Collected here are the gap between filled and empty levels and maximum atomic spin moment of 7 point defects in crystals that contain germanium. None of the values is taken from experiment, since each was obtained in an RPBE calculation with VASP. All calculations start from crystal structures that had been relaxed beforehand with PBEsol.

\begin{tabular}{lrrrr}
\hline
crystal & crystal structure & defect & gap between filled and empty levels (eV) & max. spin moment of an atom (μB) \\
\hline
GeO2 & P4\_12\_12 & N-doped, cell of 24 atoms & 1.31 & 0.59 \\
Si2GeN4 & P2\_1/m & V-doped, cell of 28 atoms & 0.35 & 0.91 \\
TiGeO4 & Cmmm & Ge vacancy, cell of 23 atoms & 0.20 & 0.83 \\
Ge3N4 & I-43d & Ge vacancy, cell of 27 atoms & 0.14 & 0.48 \\
SiGe & Pmma & Ta-doped, cell of 32 atoms & 0.00 & 0.52 \\
GePbB2O6 & R-3 & Zn-doped, cell of 40 atoms & 0.00 & 0.14 \\
GeSnO4 & Cmmm & Ge vacancy, cell of 23 atoms & 0.00 & 0.48 \\
\hline
\end{tabular}

A general tendency emerges from the data, in that a larger gap between filled and empty levels is usually found in crystals with a larger maximum atomic spin moment. Not all crystals follow the trend, as Ta-doped SiGe and the Ge vacancy in Ge3N4 show. The maximum atomic spin moment is larger for Ta-doped SiGe (0.52 μB versus 0.48 μB), but the gap between filled and empty levels of Ta-doped SiGe, 0.00 eV, is smaller than that of the Ge vacancy in Ge3N4, 0.14 eV.